## Computed maximum atomic spin moment and degree of spin polarisation near the Fermi level across crystals of space group P4mm

Calculations with PBEsol, carried out in CP2K, give the maximum atomic spin moment and degree of spin polarisation near the Fermi level of the 16 crystals of space group P4mm listed below.

| crystal | max. spin moment of an atom (μB) | degree of spin polarisation (%) |
|---|---|---|
| MnFeNiPt | 3.785 | 71 |
| KLaTaFeO6 | 3.490 | 48 |
| CdFePtPb | 2.878 | 66 |
| AlFeCoNi | 2.834 | 54 |
| BaYCrCuO5 | 2.768 | 78 |
| CdFeIrPb | 2.767 | 46 |
| CdFeNiPb | 2.753 | 56 |
| MnFe2Co | 2.657 | 55 |
| AlCoCuRu | 1.214 | 45 |
| Ba2VPN4 | 0.925 | 4 |
| Al2CoAg | 0.871 | 13 |
| Al2CoCu | 0.788 | 5 |
| Al3CoNiCu | 0.453 | 21 |
| Al5CoNi3Cu | 0.428 | 6 |
| CdCoIrSi | 0.421 | 9 |
| BaYCuRuO5 | 0.247 | 0 |

Of all the entries, BaYCrCuO5 reaches the highest degree of spin polarisation near the Fermi level and BaYCuRuO5 the lowest degree of spin polarisation near the Fermi level, at 78 % and 0 % respectively. In most cases, a crystal with a higher degree of spin polarisation near the Fermi level also has a larger maximum atomic spin moment. BaYCrCuO5 and KLaTaFeO6 run against this tendency: the degree of spin polarisation near the Fermi level of BaYCrCuO5 is higher (78 % against 48 %), yet its maximum atomic spin moment is smaller (2.768 μB against 3.490 μB). In the comparison of Al3CoNiCu with Ba2VPN4, the tendency is broken once more. Here Al3CoNiCu has the higher degree of spin polarisation near the Fermi level of the two, at 21 % against 4 %, whereas its maximum atomic spin moment of 0.453 μB is smaller than the 0.925 μB of Ba2VPN4. Taken on their own, the 7 crystals that contain iron give a mean degree of spin polarisation near the Fermi level of 57 %, against 20 % for the rest.